For 10 crystals that contain hafnium, the density of states near the Fermi level, density and volume per atom were calculated with PBE, using VASP, and the results are collected in the following table.

```
crystal   structure  DOS within 0.2 eV of the Fermi level (states/eV per atom)  density (g/cm³)  volume per atom (Å³)
HfTi3WC5        R3m                                                      0.237             8.79                 10.69
Hf2MoN3        Immm                                                      0.378            12.22                 11.21
Zr4HfN5        R-3m                                                      0.354             8.46                 12.04
ZrHf2CN2     I4/mmm                                                      0.252            11.14                 12.13
Zr2HfCN2       P3m1                                                      0.301             9.02                 12.30
HfIrSi2      Pmn2_1                                                      0.402            11.51                 15.39
HfMo2Si2     I4/mmm                                                      0.952             8.62                 16.43
ZrHf3Si4       Pmm2                                                      0.451             8.58                 17.88
Hf2Ni        I4/mcm                                                      0.987            12.83                 17.93
ScHf5         P-62m                                                      0.680            11.49                 22.58
```

A higher density of states near the Fermi level is, for the most part, accompanied by a larger volume per atom. Hf2MoN3 departs from this trend. Its density of states near the Fermi level is higher than that of ZrHf2CN2 (0.378 states/eV per atom against 0.252 states/eV per atom), yet its volume per atom is smaller (11.21 Å³ against 12.13 Å³). The 3 crystals that contain carbon have a mean density of states near the Fermi level of 0.263 states/eV per atom, compared with 0.601 states/eV per atom for the remainder. The density of states near the Fermi level ranges from 0.237 states/eV per atom for HfTi3WC5 to 0.987 states/eV per atom for Hf2Ni.